### Computed minimum direct gaps for a set of crystals that contain magnesium

We calculated the minimum direct gaps of 9 crystals that contain magnesium with HSEsol, using VASP, and the results are collected in the following table. Structural relaxation had been carried out beforehand using HSE06. The mean atomic mass was obtained from the formula and not from the calculations.

| crystal | structure | mean atomic mass (u) | minimum direct gap (eV) |
|---|---|---|---|
| MgSnPbSe3 | P3m1 | 97.85 | 0.584 |
| Sr2MgSb2 | Cmc2_1 | 88.61 | 1.619 |
| Mg2Zn2HgSe5 | I-4m2 | 77.48 | 1.764 |
| Mg4ZnHgAs4 | P3m1 | 66.29 | 0.699 |
| Mg6Se5S | C2/m | 47.73 | 2.821 |
| Mg2ZnCdO4 | P3m1 | 36.30 | 2.165 |
| Mg6SeS5 | P-62m | 32.09 | 4.142 |
| MgS | wurtzite | 28.18 | 4.381 |
| MgCN2 | P6_3/mmc | 16.08 | 5.351 |

Crystals with a higher mean atomic mass tend to have a smaller minimum direct gap. One departure from the trend involves Sr2MgSb2 and Mg4ZnHgAs4: Sr2MgSb2 has the higher mean atomic mass of the two (88.61 u versus 66.29 u) but the larger minimum direct gap (1.619 eV versus 0.699 eV). For the 3 crystals that contain sulfur, the mean minimum direct gap amounts to 3.781 eV. The remaining crystals average 2.030 eV. Of all entries, MgCN2 shows the largest minimum direct gap, 5.351 eV, and MgSnPbSe3 the smallest, 0.584 eV. Some of the crystals considered here exist only on paper, and calculations of this type cannot show whether all of them can be made.